Calculated net spin moment per atom and degree of spin polarisation near the Fermi level of crystals that contain vanadium

The table lists the net spin moment per atom and degree of spin polarisation near the Fermi level of 6 crystals that contain vanadium, as calculated with PBE in SIESTA. The mean atomic mass in the table is not a result of the calculations but follows from the formula.

| crystal | structure | mean atomic mass (u) | net moment per atom (μB) | degree of spin polarisation (%) |
|---|---|---|---|---|
| VFe2Sn | Ama2 | 70.34 | 0.983 | 33.87 |
| VO2 | P4_2/mnm | 27.65 | 0.333 | 100.00 |
| VCu2Sn | Ama2 | 74.19 | 0.185 | 17.56 |
| Mg2VBiN4 | I-4m2 | 45.57 | 0.114 | 58.15 |
| RbYV2O6 | P4/mmm | 37.23 | 0.195 | 82.50 |
| YV3O6 | R3 | 33.77 | 0.600 | 100.00 |

Where the mean atomic mass is higher, the degree of spin polarisation near the Fermi level is mostly lower. Among the crystals, 3 contain oxygen. Their mean degree of spin polarisation near the Fermi level is 94.17 %, against 36.53 % for the remainder.